Volume per atom, maximum atomic spin moment and band gap of crystals that contain lithium

I calculated the volume per atom, maximum atomic spin moment and band gap of 7 crystals that contain lithium with AM05 in VASP 6.6.1, and the results are in the table below. The mean atomic mass needs no calculation of this kind, since it follows from the formula of each crystal.

| crystal | volume per atom (Å³) | max. spin moment of an atom (μB) | band gap (eV) | mean atomic mass (u) |
|---|---|---|---|---|
| Li2MnN2 (P-3m1) | 8.27 | 2.78 | 0.199 | 19.4 |
| Na2LiFeF6 (P-3m1) | 13.00 | 4.12 | 1.303 | 22.3 |
| K2LiFeF6 (P-3m1) | 14.70 | 4.11 | 1.268 | 25.5 |
| Rb2LiFeF6 (P-3m1) | 15.94 | 4.11 | 1.319 | 34.8 |
| LiMn2S4 (spinel) | 16.42 | 2.47 | 0.000 | 35.0 |
| Cs2LiFeF6 (P-3m1) | 17.75 | 4.11 | 1.371 | 44.3 |
| LiTl2FeF6 (P-3m1) | 15.67 | 4.10 | 1.312 | 58.6 |

Looking down the columns, the crystals with the larger volume per atom usually also have the higher mean atomic mass. This does not hold for LiMn2S4 and LiTl2FeF6. Although LiMn2S4 has a larger volume per atom, 16.42 Å³ against 15.67 Å³, its mean atomic mass of 35.0 u is lower than the 58.6 u of LiTl2FeF6.